For 10 crystals that contain aluminium the table gives density, volume per atom and Fermi velocity, each value calculated at the r2SCAN level with GPAW.

| crystal | structure | density (g/cm³) | volume per atom (Å³) | mean Fermi velocity (×10⁵ m/s) |
|---|---|---|---|---|
| Al2Pb | CdI2 type | 6.517 | 22.2 | 12.66 |
| Al2SbAs | P4/mmm | 4.947 | 21.0 | 6.38 |
| TaAlAgRu | F-43m | 10.979 | 15.8 | 2.66 |
| Ti2AlCu | Pmmm | 5.142 | 15.0 | 3.28 |
| AlPt3 | Cu3Au type | 17.165 | 14.8 | 4.02 |
| Li2TiAl | Heusler | 2.496 | 14.8 | 3.57 |
| Al3Co | P-3m1 | 4.146 | 14.0 | 5.27 |
| NbAlNiRu | P4mm | 8.317 | 14.0 | 3.38 |
| Li2AlRu | F-43m | 4.437 | 13.3 | 5.89 |
| AlNi | Cmcm | 5.803 | 12.3 | 6.24 |

Sorting by density leaves the Fermi velocities scattered, so for this set there is no clear link between them.